Each row is one of 6 point defects in crystals that contain hafnium. The columns hold the gap between filled and empty levels and maximum atomic spin moment. We calculated them in SIESTA with vdW-DF. The structures used here come from an earlier relaxation with PBEsol.

```
crystal    crystal structure                                      defect  gap between filled and empty levels (eV)  max. spin moment of an atom (μB)
HfTiO4                Pmc2_1                  Sc-doped, cell of 24 atoms                                      0.00                              0.20
HfTi3O8                   P2                                     12.5% F                                      0.00                              0.44
ZrHf3O8                 Pmm2                                     3.12% N                                      0.46                              0.61
ZrHf2SnO8               Pmmm  Hf vacancy (site 2 of 2), cell of 23 atoms                                      0.00                              0.72
Hf2SiGeO8              I-4m2                                     12.5% N                                      0.39                              0.81
HfSi3O8                 C2/m                                     12.5% N                                      1.01                              0.85
```

In most cases a larger maximum atomic spin moment goes with a larger gap between filled and empty levels. Compare the Hf vacancy in ZrHf2SnO8 with ZrHf3O8 with 3.12% N. The maximum atomic spin moment is 0.72 μB for the Hf vacancy in ZrHf2SnO8 and 0.61 μB for ZrHf3O8 with 3.12% N. By the tendency, you would expect the opposite of what we find: the gap between filled and empty levels of the Hf vacancy in ZrHf2SnO8 is smaller, 0.00 eV against 0.46 eV.